Poisson's ratio, formation energy and transverse speed of sound for a set of crystals that contain selenium

For each of 6 crystals that contain selenium, Poisson's ratio, formation energy and transverse speed of sound are given. These were obtained with PBEsol, run in the unnamed plane-wave code.

| crystal | Poisson's ratio | formation energy (eV/atom) | transverse speed of sound (km/s) |
|---|---|---|---|
| Hg2SeS (Cm) | 0.378 | -0.1953 | 1.36 |
| Hg4Se3S (P3m1) | 0.377 | -0.1966 | 1.34 |
| In2CuSbSe2 (I-4m2) | 0.337 | -0.2417 | 1.84 |
| Ga2CuAgTe2SeS (P1) | 0.330 | -0.3293 | 1.99 |
| BeCu2GeTeSe3 (P1) | 0.295 | -0.2950 | 2.42 |
| Pb8Te4Se3S (I4/mmm) | 0.261 | -0.4133 | 1.84 |

A tendency is seen: as the formation energy rises, the Poisson's ratio mostly rises with it. Compare BeCu2GeTeSe3 (formation energy -0.2950 eV/atom, Poisson's ratio 0.295) with Ga2CuAgTe2SeS (formation energy -0.3293 eV/atom, Poisson's ratio 0.330). BeCu2GeTeSe3 has the higher formation energy, yet the lower Poisson's ratio. The formation energy ranges from -0.4133 eV/atom for Pb8Te4Se3S to -0.1953 eV/atom for Hg2SeS. The mean formation energy is -0.3459 eV/atom for the 3 crystals that contain tellurium and -0.2112 eV/atom for all others.